The table below lists the effective hole mass, static permittivity and electronic permittivity of 10 crystals that contain sodium, all calculated with PBE in VASP.

| crystal | hole mass (mₑ) | static relative permittivity | electronic relative permittivity |
|---|---|---|---|
| NaLiNb2O4 (P-3m1) | 0.68 | 13.49 | 8.35 |
| Na3SbS4 (P-42_1c) | 1.06 | 13.34 | 4.63 |
| NaLiSi2Ge2N6 (Cm) | 1.63 | 10.10 | 4.62 |
| NaSbO2 (C2/c) | 1.08 | 18.60 | 4.34 |
| Na3Li4AgS4 (P-43m) | 0.81 | 10.18 | 4.22 |
| NaAgCl2 (P4/mmm) | 0.74 | 11.50 | 3.71 |
| NaCl (CsCl type) | 1.30 | 20.93 | 2.71 |
| Na4BrCl3 (I4/mmm) | 1.78 | 6.97 | 2.57 |
| NaO (Immm) | 2.94 | 5.26 | 2.38 |
| NaCNO (R3m) | 2.64 | 4.57 | 2.14 |

Of all the crystals in the table, NaO has the largest effective hole mass, 2.94 mₑ, and NaLiNb2O4 the smallest, 0.68 mₑ. If we order the crystals by effective hole mass, the electronic permittivity mostly decreases along the list, so a larger effective hole mass tends to come with a lower electronic permittivity. A case that runs against it is NaLiSi2Ge2N6, whose effective hole mass of 1.63 mₑ exceeds the 0.74 mₑ of NaAgCl2, while its electronic permittivity of 4.62 is higher than the value for NaAgCl2, 3.71.